Listed are 8 point defects in crystals that contain tellurium with their change in volume per atom and distance to the site's neighbours, as calculated by BEEF-vdW in VASP 6.6.1.

| crystal | crystal structure | defect | change in volume (%) | mean distance to neighbours (Å) |
|---|---|---|---|---|
| ScTe | NiAs type | Bi-doped, cell of 36 atoms | 1.747 | 3.22 |
| Hf3Te2 | I4/mmm | I-doped, cell of 25 atoms | 0.399 | 3.04 |
| HfTe2 | CdI2 type | Sc-doped, cell of 27 atoms | 0.392 | 2.93 |
| Zr3Te2 | I4/mmm | I-doped, cell of 25 atoms | 0.290 | 3.05 |
| SiTe2 | CdI2 type | 11.1% Au | -0.087 | 2.82 |
| PdTe | NiAs type | Se-doped, cell of 32 atoms | -0.878 | 2.80 |
| ZnTe | zinc blende | C-doped, cell of 32 atoms | -1.655 | 2.48 |
| As2Te3 | C2/m | 16.7% Bi | -2.714 | 2.95 |

The change in volume per atom is largest for Bi-doped ScTe, with 1.747 %, and smallest for As2Te3 with 16.7% Bi, with -2.714 %. A larger distance to the site's neighbours mostly goes with a larger change in volume per atom. One departure from this is found for As2Te3 with 16.7% Bi compared with SiTe2 with 11.1% Au. The distance to the site's neighbours is larger for As2Te3 with 16.7% Bi (2.95 Å against 2.82 Å), but the change in volume per atom is smaller (-2.714 % against -0.087 %). Although the distance to the site's neighbours is almost equal for Sc-doped HfTe2 and As2Te3 with 16.7% Bi (2.93 Å against 2.95 Å), the change in volume per atom differs clearly, at 0.392 % and -2.714 %.